Crystals of space group Pmmm: Young's modulus and bulk modulus

Here we list 10 crystals of space group Pmmm together with their Young's modulus and bulk modulus. The values are results of PET-OMAD-S calculations that we run in UPET 0.3.1. The mean atomic mass needs no calculation, since the formula fixes it.

| crystal | mean atomic mass (u) | Young's modulus (GPa) | bulk modulus (GPa) |
|---|---|---|---|
| PdIr | 149.32 | 320.79 | 263.37 |
| TaNbW2 | 160.38 | 180.66 | 224.36 |
| ZrWSi2 | 82.81 | 179.94 | 168.23 |
| Ta2NbWGe8 | 101.64 | 265.77 | 155.56 |
| Ti3VSi4 | 38.36 | 141.82 | 143.71 |
| Nb3Al5 | 51.70 | 198.91 | 128.84 |
| Ti2NbAl12Mo | 38.02 | 197.70 | 115.58 |
| Al5Cu | 33.08 | 81.78 | 87.79 |
| Ca6As2Br3Cl3 | 52.60 | 62.30 | 39.18 |
| CsPbI2Cl | 125.87 | 12.06 | 16.61 |

The table places PdIr at one end of the bulk modulus range, with 263.37 GPa, and CsPbI2Cl at the other, with 16.61 GPa. In most cases, a higher bulk modulus goes together with a higher Young's modulus. One departure is seen for ZrWSi2, whose bulk modulus of 168.23 GPa is higher than the 128.84 GPa of Nb3Al5, while its Young's modulus of 179.94 GPa is lower than the 198.91 GPa of Nb3Al5. On average, the bulk modulus comes to 182.72 GPa for the 3 crystals that contain tungsten and to 113.58 GPa for the rest.

Calculations of this kind do not show whether all of these crystals can be made, and some of them exist only on paper.